The values of density and volume per atom shown here for 10 crystals of space group I4/mmm that contain tungsten come from PBE calculations carried out in GPAW. The mean atomic mass depends only on the formula, so it is not an outcome of the calculations.

<table>
<tr><th>crystal</th><th>density (g/cm³)</th><th>mean atomic mass (u)</th><th>volume per atom (Å³)</th></tr>
<tr><td>V2WC3</td><td>9.257</td><td>54</td><td>9.62</td></tr>
<tr><td>W2Ge</td><td>15.631</td><td>147</td><td>15.59</td></tr>
<tr><td>Hf2WC3</td><td>13.543</td><td>96</td><td>11.79</td></tr>
<tr><td>Ni2W</td><td>13.336</td><td>100</td><td>12.50</td></tr>
<tr><td>NbW2</td><td>15.300</td><td>154</td><td>16.66</td></tr>
<tr><td>TaW6</td><td>18.594</td><td>183</td><td>16.38</td></tr>
<tr><td>WAs2</td><td>9.763</td><td>111</td><td>18.92</td></tr>
<tr><td>Zr2WC3</td><td>9.290</td><td>67</td><td>11.99</td></tr>
<tr><td>Ti2WC3</td><td>8.541</td><td>53</td><td>10.23</td></tr>
<tr><td>WGe2</td><td>11.811</td><td>110</td><td>15.42</td></tr>
</table>

On the whole, crystals with a larger volume per atom also have a higher mean atomic mass, though the trend is not strict. This does not hold for WAs2 and TaW6. The volume per atom of WAs2 is larger (18.92 Å³ against 16.38 Å³), but its mean atomic mass of 111 u is lower than the 183 u of TaW6. The volume per atom is largest for WAs2 and smallest for V2WC3, at 18.92 Å³ and 9.62 Å³ respectively.